Crystals that contain selenium: band gaps

This table holds calculated values of the band gaps for 6 crystals that contain selenium, obtained with vdW-DF in SIESTA. The crystal structures come from an earlier relaxation with PBE+D3(BJ). Unlike the other values, the mean atomic mass follows from the formula and requires no calculation.

```
crystal             band gap (eV)  mean atomic mass (u)
TaSnSe4 (P-3m1)               0.0                 102.6
TiMoTe2Se2 (P-6m2)            0.0                  92.8
YNbSe4 (P2/m)                 0.0                  82.9
In2SeS (P-3m1)                0.6                  85.2
Ga2SeS (P-3m1)                1.3                  62.6
Al2SeS (P-3m1)                1.4                  41.2
```

The series Al2SeS 1.4 eV, Ga2SeS 1.3 eV, In2SeS 0.6 eV differs only in one element, taken from successive rows of one group, and the band gap falls throughout. Crystals with a larger band gap tend to have a lower mean atomic mass, though the relation is not strict. Compared with YNbSe4, In2SeS has a larger band gap, 0.6 eV against 0.0 eV, but a mean atomic mass that is higher, 85.2 u against 82.9 u.